# Elastic constant C11, mean nearest-neighbour distance and bulk modulus calculated for crystals of three elements

The table lists the elastic constant C11, mean nearest-neighbour distance and bulk modulus of 14 crystals of three elements, as calculated with PBEsol in VASP.

| crystal | structure | C11 (GPa) | mean nearest-neighbour distance (Å) | bulk modulus (GPa) |
|---|---|---|---|---|
| Sc4AlN5 | I4/mmm | 438 | 2.136 | 215 |
| NbSi3C4 | P3m1 | 425 | 1.916 | 211 |
| MgCr2O4 | spinel | 251 | 1.979 | 187 |
| YPdSb | half-Heusler | 160 | 2.819 | 99 |
| LiAlCu2 | Heusler | 121 | 2.520 | 97 |
| ZnCuAs | half-Heusler | 100 | 2.518 | 91 |
| InAgAu | half-Heusler | 89 | 2.757 | 87 |
| AlInSe3 | R3c | 120 | 2.561 | 71 |
| BaSrF4 | P4/nmm | 103 | 2.562 | 67 |
| Ag3SCl | R3 | 89 | 2.513 | 60 |
| Mg3Te2Se | P-3m1 | 101 | 2.859 | 54 |
| Mg2ZnTe3 | I-4m2 | 65 | 2.716 | 40 |
| BaSrSn | half-Heusler | 46 | 3.516 | 24 |
| CsRbCl2 | P-3m1 | 21 | 3.331 | 15 |

Among the crystals listed, Sc4AlN5 has the highest bulk modulus, at 215 GPa, and CsRbCl2 the lowest, at 15 GPa. The elastic constant C11 is mostly higher where the bulk modulus is higher. This tendency is not followed by InAgAu and Mg3Te2Se. Although InAgAu has the higher bulk modulus (87 GPa against 54 GPa), its elastic constant C11 is lower (89 GPa against 101 GPa). Also inconsistent with the tendency are the values for ZnCuAs and AlInSe3. The elastic constant C11 of ZnCuAs is lower (100 GPa against 120 GPa), even though ZnCuAs has the higher bulk modulus (91 GPa against 71 GPa).